# Crystals of space group P2/m: band gap, mean nearest-neighbour distance, formation energy and lattice parameter b

We consider here 10 crystals of space group P2/m, whose band gap, mean nearest-neighbour distance, formation energy and lattice parameter b were computed with r2SCAN+D3(BJ) in the unnamed plane-wave code and are listed in the table that follows.

```
crystal,band gap (eV),mean nearest-neighbour distance (Å),formation energy (eV/atom),b (Å)
TaPtS4,0.0,2.42,-0.7701,3.5094
NbPtSe2S2,0.0,2.47,-0.6601,3.5628
YSc2InN4,1.2,2.28,-1.6006,3.2794
ZrSeS,0.7,2.61,-1.7270,3.7262
BiSbSe2S,0.3,2.81,-0.3830,4.0332
CaCuAuSn2,0.0,2.73,-0.4225,4.3298
HfPtTe4,0.0,2.76,-0.5849,4.0055
TiSeS,0.0,2.46,-1.4439,3.4584
HfSeS,0.9,2.58,-1.7194,3.6888
Hf3TaSe6S2,0.0,2.58,-1.4519,3.6427
```

No crystal in the table exceeds CaCuAuSn2 in lattice parameter b (4.3298 Å), and none falls below YSc2InN4 (3.2794 Å). There is a general tendency for the lattice parameter b to be larger in those crystals whose mean nearest-neighbour distance is larger. The tendency does not hold for BiSbSe2S and CaCuAuSn2. Although the mean nearest-neighbour distance of BiSbSe2S is larger (2.81 Å as against 2.73 Å), its lattice parameter b of 4.0332 Å is smaller than the 4.3298 Å of CaCuAuSn2. Replacing one element by the one below it in the same group does not change the lattice parameter b in a consistent direction, as the series TiSeS 3.4584 Å, ZrSeS 3.7262 Å, HfSeS 3.6888 Å shows. Not all of these crystals need be obtainable in practice, and calculations of this sort cannot settle the matter. Some exist only on paper.